Using SevenNet-0 in SevenNet 0.13.0, we computed the mean nearest-neighbour distance and surface energy of 13 films with (110) faces. The table summarizes what came out.

| crystal | crystal structure | film | mean nearest-neighbour distance (Å) | surface energy (J/m²) |
|---|---|---|---|---|
| WB(110) | I4_1/amd | 5.5 Å | 2.08 | 2.349 |
| InAgSe2(110) | I-42d | 4.3 Å | 2.57 | 0.213 |
| PbSe(110) | rock salt | 4.4 Å | 2.85 | 0.159 |
| Ba2YNbO6(110) | Fm-3m | 6.0 Å | 2.14 | 1.068 |
| SrF2(110) | fluorite | 4.1 Å | 2.38 | 0.523 |
| HfCoIrSi2(110) | Cmme | 7.1 Å | 2.36 | 1.653 |
| MgSc(110) | CsCl type | 10.1 Å | 3.07 | 0.825 |
| VMn2Al(110) | Heusler | 8.2 Å | 2.46 | 2.244 |
| GaN(110) | zinc blende | 9.5 Å | 1.92 | 1.583 |
| ZrS(110) | P4/nmm | 7.7 Å | 2.50 | 0.410 |
| SiO2(110) | C222_1 | 13.2 Å | 1.59 | 1.690 |
| AlCuTe2(110) | I-42d | 6.5 Å | 2.57 | 0.228 |
| MnCoNiPd(110) | Pmm2 | 8.6 Å | 2.45 | 1.157 |

The table shows an inverse tendency between mean nearest-neighbour distance and surface energy. A larger mean nearest-neighbour distance mostly comes with a lower surface energy. A counterexample: VMn2Al(110) (mean nearest-neighbour distance 2.46 Å, surface energy 2.244 J/m²) and Ba2YNbO6(110) (mean nearest-neighbour distance 2.14 Å, surface energy 1.068 J/m²). The mean nearest-neighbour distance of VMn2Al(110) is larger, yet its surface energy is higher.

MgSc(110) and InAgSe2(110) are a further exception. The mean nearest-neighbour distance is larger for MgSc(110) (3.07 Å) than for InAgSe2(110) (2.57 Å), but the surface energy does not follow, since 0.825 J/m² for MgSc(110) is higher than 0.213 J/m² for InAgSe2(110). SrF2(110) and HfCoIrSi2(110) have nearly the same mean nearest-neighbour distance (2.38 Å and 2.36 Å), but clearly different surface energy: 0.523 J/m² against 1.653 J/m². Of the crystals listed, WB(110) has the highest surface energy (2.349 J/m²) and PbSe(110) has the lowest surface energy (0.159 J/m²).